This table brings together the electron affinity, ionisation energy and band gap of 16 films with (11-20) faces that contain arsenic. The numbers come from calculations with PBE0@PBE in GPAW. All calculations start from structures relaxed earlier with PBEsol.

```
crystal,crystal structure,film,electron affinity (eV),ionisation energy (eV),band gap (eV)
Al2GaAs2P(11-20),P3m1,5.9 Å,4.515,6.120,1.6
AlGa2AsP2(11-20),P3m1,5.9 Å,4.499,6.151,1.7
K4ZnAs2(11-20),R-3m,11.4 Å,1.831,3.599,1.8
Al2InAsP2(11-20),P3m1,6.0 Å,4.413,6.249,1.8
AlGaSbAs(11-20),R3m,8.3 Å,3.549,5.536,2.0
AlBAs2(11-20),R3m,7.4 Å,3.813,5.807,2.0
AlInAs2(11-20),R3m,12.5 Å,3.538,5.812,2.3
In2AsP(11-20),R3m,8.5 Å,3.428,5.742,2.3
Ga3As2P(11-20),P3m1,7.9 Å,3.482,5.835,2.4
AlTlAsP(11-20),P3m1,8.2 Å,3.608,6.016,2.4
Al2AsP(11-20),R3m,7.9 Å,3.784,6.331,2.5
Ga5In3As2N10(11-20),–,"8 Å, As at the surface",3.307,6.060,2.8
AlAs(11-20),wurtzite,16.0 Å,3.275,6.090,2.8
Ga2AsP(11-20),P3m1,7.8 Å,3.218,6.077,2.9
Al2SbAs(11-20),P3m1,4.2 Å,3.183,6.197,3.0
Al2GaAs3(11-20),P3m1,4.0 Å,3.092,6.252,3.2
```

At the top of the range, the band gap of Al2GaAs3(11-20) is largest, at 3.2 eV. At the bottom sits Al2GaAs2P(11-20), with 1.6 eV. There is a general tendency for a larger band gap to come with a smaller electron affinity, with some exceptions. An exception to this trend shows up with Al2AsP(11-20) and K4ZnAs2(11-20). Although Al2AsP(11-20) has the larger band gap of the two (2.5 eV against 1.8 eV), its electron affinity is larger, at 3.784 eV against 1.831 eV.